The table below lists the minimum direct gaps of 15 crystals of space group R3m that contain phosphorus, calculated with PBE in FLEUR. We did not relax the structures again. They had been relaxed earlier with PBEsol. The mean atomic mass needed no calculation beyond the formula.

```
crystal    mean atomic mass (u)  minimum direct gap (eV)
GaIn3AsP3                 72.75                    0.153
In5As2P3                  81.69                    0.175
AlGaSbP                   62.36                    0.451
GaInP2                    61.62                    0.739
NaPTeSe                   65.13                    1.004
Ga2AsP                    61.34                    1.028
BaSnPCl                   80.62                    1.163
GaBP2                     35.62                    1.250
K3Li3AsP                  30.50                    1.312
SrSnPCl                   68.19                    1.358
AlBP2                     24.93                    1.507
B2SbP                     43.59                    1.557
AlInP2                    50.94                    1.648
Al5As3P2                  42.16                    2.172
Al2AsP                    39.96                    2.231
```

There was a general trend in the table for the mean atomic mass to be lower when the minimum direct gap was larger. An exception to this was found in BaSnPCl compared with AlGaSbP: 1.163 eV against 0.451 eV for the minimum direct gap, which is larger for BaSnPCl, but 80.62 u against 62.36 u for the mean atomic mass, which is higher for BaSnPCl. Of the crystals in the table, Al2AsP had the largest minimum direct gap (2.231 eV) and GaIn3AsP3 the smallest minimum direct gap (0.153 eV). Taking only the 5 crystals that contain gallium gave a mean minimum direct gap of 0.724 eV. The other crystals averaged 1.413 eV.